**Crystals of space group P2_1/c that contain oxygen: band gap and effective electron mass**

Here you find calculated band gap and effective electron mass for 14 crystals of space group P2_1/c that contain oxygen. The method is PBEsol, and the program is VASP.

| crystal | band gap (eV) | electron mass (mₑ) |
|---|---|---|
| YScGa2O6 | 2.27 | 0.377 |
| GeO2 | 3.10 | 0.408 |
| Ca2GeO4 | 3.95 | 0.438 |
| Y2Si2O7 | 4.95 | 0.502 |
| LaScAl2O6 | 3.47 | 0.570 |
| NaBO2 | 4.25 | 0.598 |
| YTaO4 | 2.73 | 0.632 |
| SrSnO2 | 1.53 | 0.664 |
| La2ZrPbO6 | 1.06 | 0.713 |
| Rb3CuO2 | 1.50 | 0.719 |
| SrSc2ZrO6 | 3.03 | 1.239 |
| PbSe2O5 | 2.97 | 1.851 |
| La2MgTiO6 | 3.24 | 2.027 |
| La2ScAlO6 | 4.30 | 2.286 |

The effective electron mass does not tell you much about the band gap here. We see no clear trend. The mean effective electron mass is 1.399 mₑ for the 4 crystals that contain lanthanum. It is 0.743 mₑ for the remaining crystals.